**Computed band gaps for a set of crystals of space group Cm that contain germanium**

The following table reports calculated band gaps for 6 crystals of space group Cm that contain germanium. The calculations were made with BLYP, and SIESTA 5.4.2 was used throughout. Structural relaxation preceded these calculations and was carried out with r2SCAN. Unlike the other columns, the mean atomic mass requires no calculation, being fixed by the formula.

```
crystal	mean atomic mass (u)	band gap (eV)
Si9Ge	33	0.70
Zr2HfGeO8	47	3.40
Ni8Si7Ge	46	0.00
Zr2SiGeO8	34	3.26
Zr2TiGeO8	36	3.16
Si18GeSn	35	0.36
```

Of the crystals in the table, Zr2HfGeO8 has the largest band gap, at 3.40 eV, and Ni8Si7Ge the smallest, at 0.00 eV. The values of the band gap and those of the mean atomic mass vary independently of one another, as far as this table shows. The mean band gap is 3.27 eV for the 3 crystals that contain oxygen, as against 0.35 eV for the rest of the table.

With BLYP, calculated band gaps generally fall below those found by measurement. Whether each of these crystals can actually be prepared is not established by such calculations. Some are known only as theoretical structures.